Point defects in crystals that contain molybdenum: change in volume per atom and distance to the site's neighbours

The table lists change in volume per atom and distance to the site's neighbours for 10 point defects in crystals that contain molybdenum. All values are calculated with rev-vdW-DF2 in Quantum ESPRESSO 7.5.

| crystal | crystal structure | defect | change in volume (%) | mean distance to neighbours (Å) |
|---|---|---|---|---|
| Mo4Te5Se3 | P3m1 | Sb-doped, cell of 36 atoms | 2.4 | 2.879 |
| WMoTe2S2 | P3m1 | 12.5% Sb | 1.9 | 2.736 |
| MoTe2 | P6_3/mmc | V-doped, +1% biaxial strain in the (0001) plane, cell of 24 atoms | -1.7 | 2.699 |
| WMoTe2SeS | P3m1 | As-doped, cell of 24 atoms | -1.0 | 2.533 |
| TaMo3S8 | P-6m2 | Cl-doped, cell of 36 atoms | -0.4 | 2.506 |
| NbMoTe4 | P-6m2 | W-doped, cell of 24 atoms | 0.1 | 2.744 |
| VMo3Te6S2 | Pmm2 | 16.7% Bi | 0.6 | 2.908 |
| WMoTe3S | P3m1 | As-doped, cell of 24 atoms | 0.3 | 2.570 |
| Mo2Te3Se | P2_1/m | 16.7% As | -5.4 | 2.533 |
| Mo2SeS3 | P3m1 | Cl-doped, cell of 24 atoms | -1.2 | 2.500 |

Of all entries, VMo3Te6S2 with 16.7% Bi has the largest distance to the site's neighbours and Cl-doped Mo2SeS3 the smallest distance to the site's neighbours, with 2.908 Å and 2.500 Å. Mostly, a crystal with a larger distance to the site's neighbours also has a larger change in volume per atom. For V-doped MoTe2 the distance to the site's neighbours is larger than for Cl-doped TaMo3S8 (2.699 Å, 2.506 Å), but the change in volume per atom is smaller (-1.7 %, -0.4 %).